## A comparison of density of states near the Fermi level and net spin moment per atom among films that contain cobalt

For 12 films that contain cobalt, the density of states near the Fermi level and net spin moment per atom were calculated with PBE using GPAW 26.7.0, and the results are collected in the following table. All structures entering these calculations had previously been relaxed with PBEsol.

| crystal | crystal structure | film | DOS within 0.2 eV of the Fermi level (states/eV per atom) | net moment per atom (μB) |
|---|---|---|---|---|
| CoS2(001) | Pa-3 | 10.8 Å | 0.56 | 0.00 |
| CoCu3(111) | Cu3Au type | 4.1 Å | 1.13 | 0.44 |
| CoCu2(11-20) | CdI2 type | 6.2 Å | 0.81 | 0.56 |
| Co2PtSi(001) | – | 9 Å, Si at the surface | 1.10 | 0.66 |
| TiCo3(111) | Cu3Au type | 6.1 Å | 1.12 | 0.73 |
| CoCuPt(11-20) | P3m1 | 6.6 Å | 1.04 | 0.73 |
| CoCu(11-20) | R-3m | 8.6 Å | 0.97 | 0.81 |
| CoAg(111) | – | 8 Å, Ag at the surface | 0.43 | 0.81 |
| Co4Pt2Rh3(001) | – | 12 Å, Pt at the surface | 1.44 | 0.92 |
| MnCoP(010) | Pnma | 6.8 Å | 0.66 | 0.97 |
| Co2AgIr(110) | Pmmm | 8.5 Å | 1.25 | 1.01 |
| FeCo(010) | Imma | 7.9 Å | 0.89 | 2.20 |

Neither a rising nor a falling tendency of the density of states near the Fermi level with the net spin moment per atom can be made out in these data. At 2.20 μB, the net spin moment per atom of FeCo(010) is largest among these crystals, and at 0.00 μB, that of CoS2(001) is smallest.